### Outward shift of the neighbours and maximum shift of a host atom across a set of point defects in crystals that contain tellurium

The table below lists the outward shift of the neighbours and maximum shift of a host atom of 11 point defects in crystals that contain tellurium, all calculated with PET-OMat-S+D3(BJ) in UPET.

```
crystal,crystal structure,defect,mean outward shift of neighbours (Å),max. shift of a host atom (Å)
Ga4TeSe2S,P3m1,"Se-on-Te antisite, cell of 32 atoms",0.0,0.0
BiSbTe3,–,"Bi-on-Sb antisite, sheet, cell of 20 atoms",0.1,0.1
BiSb5Te6Se3,Cm,"Bi-on-Te antisite (site 3 of 6), cell of 30 atoms",-0.1,0.1
Sb2Te3,R-3m,"Sb vacancy, −1% biaxial strain in the (0001) plane, cell of 34 atoms",-0.1,0.2
ZnTe,I-4m2,"Zn-on-Te antisite, +1.2% biaxial strain in the (001) plane, cell of 32 atoms",-0.1,0.2
In4Te2SeS,P3m1,"In-on-Se antisite, cell of 32 atoms",0.0,0.2
Te,P3_121,"Te vacancy, cell of 26 atoms",-0.2,0.3
ScSb3Te6,R3m,"Te vacancy (site 3 of 6), cell of 29 atoms",0.3,0.4
BiSbTe2S,Cm,"Bi vacancy (next to 3 S and 3 Te), cell of 29 atoms",0.1,0.4
GaTe,–,"Te-on-Ga antisite (site 3 of 3), sheet, cell of 36 atoms",0.3,0.6
Zn3Cd3Te5Se,P3m1,"Te vacancy (site 4 of 5), cell of 35 atoms",-0.7,1.0
```

The maximum shift of a host atom ranges from 0.0 Å for the Se-on-Te antisite in Ga4TeSe2S to 1.0 Å for the Te vacancy in Zn3Cd3Te5Se. The outward shift of the neighbours does not follow the maximum shift of a host atom in any recognisable way in this set.